Calculations with PBEsol in VASP were carried out for 11 crystals of four elements, and the resulting density, mean nearest-neighbour distance and maximum atomic spin moment are collected in the table.

```
crystal               density (g/cm³)  mean nearest-neighbour distance (Å)  max. spin moment of an atom (μB)
EuCdHgPd (F-43m)                11.01                                3.036                              6.49
Mg14FeCuO16 (P4/mmm)             3.96                                2.084                              3.75
MnNi5PtRu (Immm)                11.39                                2.505                              3.40
Ba3Fe2TeO5 (P4/mmm)              6.30                                2.313                              3.35
Sr3Fe2Br2O5 (I4/mmm)             5.24                                2.284                              3.12
V2MnCuS7 (C2)                    3.46                                2.224                              3.11
MnFeCo3Pt3 (R-3m)               14.21                                2.610                              3.03
CaCoSi2O6 (C2/c)                 3.82                                1.737                              2.60
MnCrNi2As2 (Pmm2)                8.14                                2.343                              2.48
CrFeAsP (P3m1)                   6.65                                2.330                              2.09
CoNi4Cu3O8 (R-3m)                6.32                                1.804                              0.12
```

In terms of density, MnFeCo3Pt3 comes out on top with 14.21 g/cm³, and V2MnCuS7 at the bottom with 3.46 g/cm³. Where a crystal has a larger mean nearest-neighbour distance than another, its density is in most cases higher as well. Exceptions exist, such as Sr3Fe2Br2O5 compared with CoNi4Cu3O8. The mean nearest-neighbour distance of Sr3Fe2Br2O5 (2.284 Å) is larger than that of CoNi4Cu3O8 (1.804 Å), but its density (5.24 g/cm³) is lower than 6.32 g/cm³. Averaged over the 5 crystals that contain oxygen, the density comes to 5.13 g/cm³, while the other crystals give a mean of 9.14 g/cm³.